Lattice parameter a, Grüneisen parameter and entropy at 298 K of crystals with the half-Heusler structure

Here we report the lattice parameter a, Grüneisen parameter and entropy at 298 K for 16 crystals with the half-Heusler structure, all calculated with PBEsol using VASP 6.6.1.

```
crystal  a (Å)  Grüneisen parameter at 300 K  entropy at 298 K (J/(K·mol of atoms))
CaAuSb    6.71                           2.0                                   41.6
ZrRuSb    6.27                           1.7                                   36.1
InNiSb    6.19                           2.0                                   39.4
TaRuSb    6.12                           1.6                                   32.2
NbRuSb    6.12                           1.6                                   30.4
HfPtGe    6.10                           1.6                                   35.2
TiRhSb    6.07                           1.6                                   30.2
MgNiSb    6.01                           1.7                                   31.7
LiGaGe    5.94                           1.3                                   29.4
NbFeSb    5.89                           1.6                                   27.8
NbRuSi    5.86                           1.7                                   29.6
LiGaSi    5.84                           1.2                                   24.7
RuMoSi    5.75                           1.5                                   24.4
MgNiP     5.55                           2.2                                   27.0
NiSiGe    5.54                           1.8                                   27.5
CoPtSi    5.53                           1.8                                   27.2
```

CaAuSb has the largest lattice parameter a in the table, at 6.71 Å, and CoPtSi has the smallest, at 5.53 Å. As a rule, though not without exceptions, the lattice parameter a is larger where the entropy at 298 K is higher. Compare NiSiGe with LiGaSi: NiSiGe has a higher entropy at 298 K (27.5 J/(K·mol of atoms) against 24.7 J/(K·mol of atoms)), and still its lattice parameter a is smaller (5.54 Å against 5.84 Å). For the 8 crystals that contain antimony, the lattice parameter a averages 6.17 Å, compared with 5.76 Å for the rest.